## Table of onset of strong absorption and density for crystals of three elements

I calculated the onset of strong absorption and density of 10 crystals of three elements with rev-vdW-DF2, using VASP 6.6.1, and the values are collected in the table below.

| crystal | onset of absorption above 10 per μm (eV) | density (g/cm³) |
|---|---|---|
| SiSbTe3 (R-3) | 1.201 | 5.50 |
| Ge3SnO6 (R3) | 3.256 | 4.90 |
| ScNbF8 (Amm2) | 4.986 | 3.99 |
| PdGeS3 (C2/m) | 1.869 | 4.26 |
| Hg4Se3S (P-1) | 1.949 | 8.34 |
| Zr2PtS6 (P-31m) | 1.392 | 4.86 |
| Al2PN (Amm2) | 2.286 | 2.71 |
| SiPb5O8 (P-1) | 2.352 | 8.95 |
| Hg4Se3S (Cc) | 1.617 | 8.37 |
| LaFeO3 (P4mm) | 0.848 | 6.63 |

I looked for a trend between density and onset of strong absorption, but the values look scattered. Of all the crystals here, ScNbF8 has the highest onset of strong absorption, 4.986 eV, and LaFeO3 the lowest onset of strong absorption, 0.848 eV. Ge3SnO6 and Zr2PtS6 have nearly the same density (4.90 g/cm³ and 4.86 g/cm³), but their onsets of strong absorption differ clearly: 3.256 eV and 1.392 eV.